# Volume per atom and density of crystals of three elements

The table below lists the volume per atom and density of 12 crystals of three elements, as calculated with PBE in the unnamed plane-wave code. The column giving the mean atomic mass follows from the formula and therefore carries no computational uncertainty.

```
crystal   structure  volume per atom (Å³)  mean atomic mass (u)  density (g/cm³)
Be3Se2O       P-62m                  26.0                  33.5             2.14
TiTe3Se        P4mm                  44.0                 101.9             3.85
Hf3SnS8        P3m1                  26.9                  75.9             4.69
Mg3HfCu      P4/mmm                  22.1                  63.0             4.72
Ga3As4Se       P3m1                  25.6                  73.5             4.76
Ga2B3As5      I-4m2                  17.4                  54.6             5.21
Cd2SO         P-4m2                  21.0                  68.2             5.39
Sr3HfBi          Cm                  38.9                 130.1             5.56
Al3Co2Ru      P-3m1                  12.3                  50.0             6.75
RuSnC2     P6_3/mmc                  12.6                  61.0             8.04
AuW2N3         Amm2                  18.7                 101.1             8.98
TaMo2C3        P4mm                  12.4                  68.1             9.10
```

The density and the volume per atom tend to move in opposite directions: where the density is higher, the volume per atom is mostly smaller. An exception is Sr3HfBi compared with Mg3HfCu: its density is higher, 5.56 g/cm³ against 4.72 g/cm³, yet its volume per atom, 38.9 Å³, is larger than the 22.1 Å³ of Mg3HfCu. The higher density of Sr3HfBi compared with Mg3HfCu comes from its mean atomic mass, 130.1 u as opposed to 63.0 u, which more than offsets its larger volume per atom.